Young's modulus and density of states at the Fermi level of crystals that contain niobium: calculated values

Please find below the Young's modulus and density of states at the Fermi level of 10 crystals that contain niobium, which I calculated with PBEsol in the unnamed code.

```
crystal,structure,Young's modulus (GPa),DOS at the Fermi level (states/eV per atom)
NbMnInCo,F-43m,239,0.22
TaNbS8,P422,133,0.21
NbC,rock salt,523,0.36
TiNbGe2,Amm2,120,0.46
NbP,WC type,300,0.22
TaNbSe8,P422,92,0.25
NbSiC2,R3m,208,0.50
Ta5Nb,P2/m,171,1.26
ZrTaNbVC4,R3m,500,0.42
SrNbO3,cubic perovskite,226,0.24
```

The density of states at the Fermi level is highest for Ta5Nb and lowest for TaNbS8, at 1.26 states/eV per atom and 0.21 states/eV per atom. Across these crystals, the density of states at the Fermi level and the Young's modulus vary without any clear relation to each other.